Crystals of space group P3m1 that contain carbon compared by density of states near the Fermi level and lattice parameter a

For 12 crystals of space group P3m1 that contain carbon, the density of states near the Fermi level and lattice parameter a were calculated with optB86b-vdW in VASP. The results are listed in the table below.

```
crystal,DOS within 0.2 eV of the Fermi level (states/eV per atom),a (Å)
NbMo2CN2,0.331,2.914
NbW2CN2,0.330,2.916
VMoC,0.493,2.971
Ta2NbCN2,0.410,2.975
TaVC,0.387,3.013
NbVC,0.577,3.021
AlWCN,0.248,3.112
TaAlCN,0.499,3.234
Zr2Ge2SnC,0.576,3.300
Nb3GeSnC3,0.482,3.347
Ge2SnPb2C,0.385,3.630
GeSnPb3C3,0.212,3.908
```

The lattice parameter a ranges from 2.914 Å for NbMo2CN2 to 3.908 Å for GeSnPb3C3. Here the density of states near the Fermi level and the lattice parameter a do not vary together in any recognizable way. The density of states near the Fermi level hardly differs between TaVC and Ge2SnPb2C, 0.387 states/eV per atom against 0.385 states/eV per atom, whereas the lattice parameter a differs clearly, 3.013 Å against 3.630 Å.